The table lists the maximum atomic spin moment, surface energy and mean nearest-neighbour distance of 18 films that contain oxygen. All values were calculated with PBE in the unnamed code.

| crystal | crystal structure | film | max. spin moment of an atom (μB) | surface energy (J/m²) | mean nearest-neighbour distance (Å) |
|---|---|---|---|---|---|
| EuGdO2(11-20) | R3m | 3.8 Å | 6.745 | 0.5 | 2.241 |
| SrEuO2(110) | P4/mmm | 10.3 Å | 6.576 | 0.5 | 2.466 |
| NaFeO2(11-20) | R-3m | 9.2 Å | 3.741 | 0.6 | 2.000 |
| La2AlFeO6(11-20) | R-3 | 8.3 Å | 3.720 | 0.9 | 1.992 |
| Ba2MnO3(001) | C2/c | 12.7 Å | 3.679 | 0.6 | 2.194 |
| FeO(101) | P4_2/mmc | 4.9 Å | 2.867 | 0.1 | 1.883 |
| FeCuSeO(11-20) | P3m1 | 3.5 Å | 2.857 | 0.2 | 2.005 |
| LaErO3(11-20) | P3m1 | 3.8 Å | 2.838 | 0.8 | 2.171 |
| TiCoO3(0001) | R-3 | 9.3 Å | 2.486 | 0.7 | 1.899 |
| Na2CoSnO4(010) | C2/m | 4.7 Å | 2.410 | 0.9 | 2.055 |
| CoCu2O3(100) | Pmmn | 3.8 Å | 1.845 | 0.4 | 1.755 |
| La2NiSnO6(010) | P2_1/c | 11.6 Å | 1.538 | 1.0 | 2.118 |
| Li2CrO3(010) | Cc | 4.2 Å | 1.386 | 0.9 | 1.782 |
| Ni2O3(0001) | R-3c | 4.4 Å | 1.248 | 0.7 | 1.834 |
| VO2(100) | C2/m | 11.5 Å | 1.062 | 0.7 | 1.801 |
| TiVO4(010) | Pmn2_1 | 11.1 Å | 0.974 | 0.4 | 1.852 |
| Cu2P2O7(110) | C2/m | 10.4 Å | 0.649 | 0.3 | 1.613 |
| NaLaNi2O4(010) | Amm2 | 3.6 Å | 0.230 | 0.5 | 1.970 |

The largest value of the maximum atomic spin moment is 6.745 μB, for EuGdO2(11-20). The smallest is 0.230 μB, for NaLaNi2O4(010). Crystals with a larger maximum atomic spin moment mostly have a larger mean nearest-neighbour distance. One exception is CoCu2O3(100). It has a larger maximum atomic spin moment than NaLaNi2O4(010) (1.845 μB against 0.230 μB), but a smaller mean nearest-neighbour distance (1.755 Å against 1.970 Å). Compare also FeO(101) with La2NiSnO6(010). FeO(101) has the larger maximum atomic spin moment of the two (2.867 μB and 1.538 μB). Even so, the mean nearest-neighbour distance of FeO(101) is smaller: 1.883 Å, against 2.118 Å for La2NiSnO6(010). The 3 crystals that contain nickel have a mean maximum atomic spin moment of 1.005 μB. The others have a mean of 2.922 μB.